# Calculated elastic constant C12, mean nearest-neighbour distance, Poisson's ratio and elastic constant C11 of crystals of space group P3m1

For 18 crystals of space group P3m1, SevenNet 0.13.0 calculations at the SevenNet-l3i5 level give the elastic constant C12, mean nearest-neighbour distance, Poisson's ratio and elastic constant C11 shown below.

| crystal | C12 (GPa) | mean nearest-neighbour distance (Å) | Poisson's ratio | C11 (GPa) |
|---|---|---|---|---|
| InAu2Pd | 79.93 | 2.8277 | 0.41 | 95 |
| InAuPdSn | 76.13 | 2.7957 | 0.41 | 93 |
| NiAuSn2 | 81.31 | 2.6441 | 0.39 | 117 |
| MgSnAs2 | 38.75 | 2.6155 | 0.35 | 68 |
| Cd5HgSe3S3 | 41.85 | 2.6061 | 0.37 | 69 |
| Zn4Te3Se | 37.80 | 2.6059 | 0.32 | 73 |
| MgCd2Hg3S6 | 40.99 | 2.5564 | 0.36 | 75 |
| Al3CuIr | 110.07 | 2.4949 | 0.35 | 200 |
| Al2Ga4As3P3 | 47.40 | 2.4162 | 0.29 | 115 |
| AlGa3In2P6 | 36.75 | 2.4095 | 0.26 | 112 |
| Zn2SeS | 50.10 | 2.4013 | 0.33 | 98 |
| TaMoAsC | 149.62 | 2.3061 | 0.33 | 289 |
| Hf3W3Si2C4 | 180.61 | 2.3020 | 0.35 | 297 |
| AlBBiAs | 27.67 | 2.3019 | 0.28 | 81 |
| HfNbCrN3 | 181.84 | 2.1313 | 0.38 | 262 |
| TiMoN | 184.58 | 2.0856 | 0.36 | 400 |
| NbCrC | 155.21 | 2.0546 | 0.39 | 274 |
| TiGeC2 | 121.67 | 2.0076 | 0.35 | 285 |

The elastic constant C11 is highest for TiMoN, at 400 GPa, and lowest for MgSnAs2, at 68 GPa. Crystals with a higher elastic constant C12 mostly have a higher elastic constant C11 as well.

Against this tendency, the elastic constant C12 of Cd5HgSe3S3 exceeds that of AlGa3In2P6 (41.85 GPa against 36.75 GPa), while its elastic constant C11 is lower: 69 GPa against 112 GPa. Another exception: InAu2Pd has a higher elastic constant C12 than Al2Ga4As3P3 (79.93 GPa against 47.40 GPa) and still a lower elastic constant C11 (95 GPa against 115 GPa). Mean elastic constant C11: 286 GPa for the 4 crystals that contain carbon, 133 GPa for the rest. Elastic constant C12 barely separates HfNbCrN3 from TiMoN (181.84 GPa, 184.58 GPa). Elastic constant C11 does: 262 GPa against 400 GPa.